For 7 films that contain selenium, the surface energy, ionisation energy, electron affinity and band gap were calculated with PBE in GPAW 26.7.0. The values are given below.

```
crystal	crystal structure	film	surface energy (J/m²)	ionisation energy (eV)	electron affinity (eV)	band gap (eV)
In2Se3(110)	Imm2	11.6 Å	0.280	6.001	4.8	1.2
Cd4Se3S(010)	Cm	8.7 Å	0.243	5.893	4.3	1.6
BaSeO4(100)	Pnma	9.2 Å	0.425	5.737	2.2	3.6
ZnHg2SeS2(11-20)	P3m1	10.4 Å	0.178	5.548	4.7	0.8
Pb5SeS4(100)	C2/m	6.2 Å	0.401	4.684	4.0	0.7
RbLuSe2(11-20)	R-3m	8.3 Å	0.437	4.433	2.3	2.1
SnPb3Te3Se(110)	P4/mmm	12.9 Å	0.079	4.301	3.7	0.6
```

- A tendency is seen for the surface energy to be higher in crystals whose band gap is larger.
- Cd4Se3S(010) and Pb5SeS4(100) run against this. Cd4Se3S(010) has the larger band gap (1.6 eV against 0.7 eV), but its surface energy, 0.243 J/m², is lower than the 0.401 J/m² of Pb5SeS4(100).
- BaSeO4(100) has the largest band gap (3.6 eV) and SnPb3Te3Se(110) the smallest band gap (0.6 eV).